This table holds calculated mean nearest-neighbour distance and surface energy for 13 films with (11-20) faces. The method was SevenNet-l3i5, run in SevenNet.

| crystal | crystal structure | film | mean nearest-neighbour distance (Å) | surface energy (J/m²) |
|---|---|---|---|---|
| Ir(11-20) | hcp | 8.3 Å | 2.64 | 2.521 |
| MoP(11-20) | WC type | 8.1 Å | 2.41 | 1.722 |
| Co3Ge2(11-20) | P-6m2 | 5.8 Å | 2.37 | 1.362 |
| AlAgO2(11-20) | R-3m | 8.6 Å | 1.92 | 1.030 |
| AlInCdO4(11-20) | R3m | 5.0 Å | 1.96 | 0.929 |
| Si2GeC(11-20) | R3m | 5.0 Å | 2.01 | 0.774 |
| In2PN(11-20) | R3m | 5.7 Å | 2.22 | 0.598 |
| Ga3In2As5(11-20) | R3m | 4.2 Å | 2.47 | 0.392 |
| MnZnS2(11-20) | P3m1 | 5.8 Å | 2.32 | 0.380 |
| ZnCdTe2(11-20) | P3m1 | 9.0 Å | 2.69 | 0.138 |
| SnPbSe2(11-20) | R-3m | 4.3 Å | 2.78 | 0.136 |
| ZnHgSe2(11-20) | R3m | 4.2 Å | 2.47 | 0.131 |
| AlGaAsN(11-20) | P3m1 | 3.6 Å | 1.97 | 0.113 |

For Ir(11-20), the surface energy is 2.521 J/m². No other crystal here reaches that. At the other end stands AlGaAsN(11-20), with 0.113 J/m². No clear trend links the mean nearest-neighbour distance to the surface energy in these crystals. Averaged over the 3 crystals that contain zinc, the surface energy is 0.216 J/m². Averaged over the others, it is 0.958 J/m².